### Computed mean nearest-neighbour distance and surface energy, films that contain zinc

This table holds the mean nearest-neighbour distance and surface energy of 7 films that contain zinc, calculated with CHGNet 0.3.0+D3(BJ) in the chgnet package.

```
crystal         crystal structure    film  mean nearest-neighbour distance (Å)  surface energy (J/m²)
MgZnTe2(11-20)                R3m   8.8 Å                                2.634                   0.33
CdZnS2(11-20)                P3m1   4.0 Å                                2.315                   0.42
ZnSe(110)             zinc blende  11.9 Å                                2.428                   0.51
Zn2SeS(11-20)                 R3m   5.9 Å                                2.325                   0.55
NaZnF3(001)                  Pnma  10.8 Å                                2.074                   0.64
MgZnO2(100)                Pmn2_1   6.6 Å                                1.933                   1.32
MgZn2CdO4(010)               Amm2  12.0 Å                                1.969                   2.00
```

MgZnTe2(11-20) has the largest mean nearest-neighbour distance in the table, 2.634 Å, and MgZnO2(100) has the smallest mean nearest-neighbour distance, 1.933 Å. As a rule in this table, a larger mean nearest-neighbour distance goes together with a lower surface energy. One pair that does not fit is ZnSe(110) (mean nearest-neighbour distance 2.428 Å, surface energy 0.51 J/m²) and CdZnS2(11-20) (mean nearest-neighbour distance 2.315 Å, surface energy 0.42 J/m²). The mean nearest-neighbour distance of ZnSe(110) is larger, and still its surface energy is higher.